# Crystals of space group Imm2 that contain tin: longitudinal speed of sound, bulk modulus and shear modulus

This table gives the longitudinal speed of sound, bulk modulus and shear modulus of 10 crystals of space group Imm2 that contain tin. The figures were calculated, using PBEsol within VASP 6.6.1.

| crystal | longitudinal speed of sound (km/s) | bulk modulus (GPa) | shear modulus (GPa) |
|---|---|---|---|
| SiSnC2O8 | 6.37 | 98.4 | 35.7 |
| Mg6SiGeSn | 5.88 | 50.8 | 39.0 |
| Si3GeSn2 | 5.30 | 67.1 | 42.0 |
| Si7GeSn2 | 6.11 | 76.6 | 45.9 |
| Si9Sn | 7.40 | 85.8 | 55.0 |
| SiGeSn2O8 | 7.42 | 209.2 | 98.2 |
| HfSiGeSnO8 | 7.12 | 219.8 | 102.7 |
| SiGe2SnO8 | 8.11 | 229.7 | 123.0 |
| Si2GeSnO8 | 8.57 | 237.3 | 128.7 |
| Si4SnC5 | 9.81 | 200.7 | 158.4 |

The shear modulus and the longitudinal speed of sound tend to rise together: a higher shear modulus mostly goes with a higher longitudinal speed of sound. One case running against this is Si3GeSn2, whose shear modulus (42.0 GPa) exceeds that of SiSnC2O8 (35.7 GPa) while its longitudinal speed of sound (5.30 km/s) is lower than that of SiSnC2O8 (6.37 km/s). For the longitudinal speed of sound, the extremes are Si4SnC5 (9.81 km/s) and Si3GeSn2 (5.30 km/s), the former being the highest and the latter the lowest.